Crystals of space group Imm2 and their shear modulus and longitudinal speed of sound

Calculations with PET-OMAD-S+D3(BJ) in UPET 0.3.1 provided the shear modulus and longitudinal speed of sound for the 10 crystals of space group Imm2 in the following table.

```
crystal,shear modulus (GPa),longitudinal speed of sound (km/s)
In3SbAsP,21.89,3.915
Ga2In3As5,28.13,4.196
ZnCd2S3,20.70,4.481
GaIn2Sb2As,21.85,3.715
Al3SbAsP,32.85,5.579
Ga3SbAsP,35.27,4.657
ZnCd2Te3,16.29,3.390
Zn3Te2Se,24.44,3.944
In3AsP2,29.05,4.473
Zn5TeSeS3,29.91,4.728
```

Among these crystals, the highest longitudinal speed of sound belongs to Al3SbAsP, at 5.579 km/s, and the lowest to ZnCd2Te3, at 3.390 km/s. Where the shear modulus is higher, the longitudinal speed of sound is in most cases higher too. One case against the tendency: Zn3Te2Se, with a higher shear modulus than ZnCd2S3 (24.44 GPa against 20.70 GPa), has a longitudinal speed of sound of 3.944 km/s, which is lower than the 4.481 km/s of ZnCd2S3. For Al3SbAsP 5.579 km/s, Ga3SbAsP 4.657 km/s, In3SbAsP 3.915 km/s, which differ only in one element taken down a group, the longitudinal speed of sound drops at each step. Averaged over the 4 crystals that contain phosphorus, the longitudinal speed of sound is 4.656 km/s, compared with 4.076 km/s for the rest.